**Crystals of space group Cm: volume per atom and formation energy**

Calculations with PET-OMat-S+D3(BJ), run in UPET, supply the volume per atom and formation energy of the 14 crystals of space group Cm in the table. The mean atomic mass does not come from the calculations but follows directly from the formula.

```
crystal,mean atomic mass (u),volume per atom (Å³),formation energy (eV/atom)
Ga2In2Se3S,79.8,26.08,-0.535
Cd5PbTeSe3S2,99.8,29.92,-0.491
Ga5InTe6,102.4,30.67,-0.302
In4Se3S,91.0,28.51,-0.516
Sb4Te3S3,96.6,27.74,-0.203
InBi2SbS6,84.7,23.66,-0.432
BiSbTe2Se,133.0,31.36,-0.216
Al5Ga3Sb3As5,67.7,25.09,-0.224
Bi4TeSe5,135.8,29.27,-0.369
Sc2Te2S,75.4,25.43,-1.315
In8Se5S3,88.1,28.32,-0.530
Sc4Te3S3,65.9,24.32,-1.540
Sb4TeSe5,100.9,27.40,-0.259
Bi2Sb2Te3S3,114.0,28.72,-0.261
```

A larger volume per atom usually goes with a higher mean atomic mass, although the trend is not strict. Compare In4Se3S with Sb4TeSe5: the volume per atom of In4Se3S, 28.51 Å³, exceeds that of Sb4TeSe5, 27.40 Å³, yet the mean atomic mass of In4Se3S, 91.0 u, is lower than the 100.9 u of Sb4TeSe5.